# Calculated Debye temperature and longitudinal speed of sound of crystals of space group Cm

Each row of the table is one of 13 crystals of space group Cm. The Debye temperature and longitudinal speed of sound are given for each. The calculations used SevenNet-0 and were run in SevenNet.

| crystal | elastic Debye temperature (K) | longitudinal speed of sound (km/s) |
|---|---|---|
| ScAlGaInO6 | 506 | 6.736 |
| VMoH | 300 | 5.978 |
| Ga5Sb2AsP2 | 242 | 4.100 |
| ZrSiN2O | 514 | 6.776 |
| MgZnCdO3 | 358 | 5.568 |
| Sc2SiGeO7 | 568 | 7.694 |
| VMo2Si5Ge | 452 | 6.671 |
| Mg2SiGeO6 | 620 | 7.152 |
| MgZn2Cd2O5 | 330 | 5.254 |
| Li3AlGa2S5O | 391 | 5.376 |
| Si7Ge3 | 409 | 6.298 |
| Hf8C3N3 | 361 | 5.008 |
| YSc3ZrHfO10 | 469 | 6.870 |

Now compare longitudinal speed of sound and Debye temperature. Crystals with a higher longitudinal speed of sound mostly have a higher Debye temperature as well. This is a tendency, not a strict rule. Not every pair follows the trend. For VMoH the longitudinal speed of sound is 5.978 km/s and the Debye temperature is 300 K. For Hf8C3N3 they are 5.008 km/s and 361 K. So VMoH has the higher longitudinal speed of sound, but its Debye temperature is lower. In this set, Sc2SiGeO7 has the highest longitudinal speed of sound: 7.694 km/s. Ga5Sb2AsP2 lies at the other end, with 4.100 km/s. Split the table in two. The 5 crystals that contain silicon have a mean longitudinal speed of sound of 6.918 km/s. The others have a mean of 5.611 km/s. A word of caution. These calculations do not show whether a crystal can be made. Some of the crystals here exist only on paper.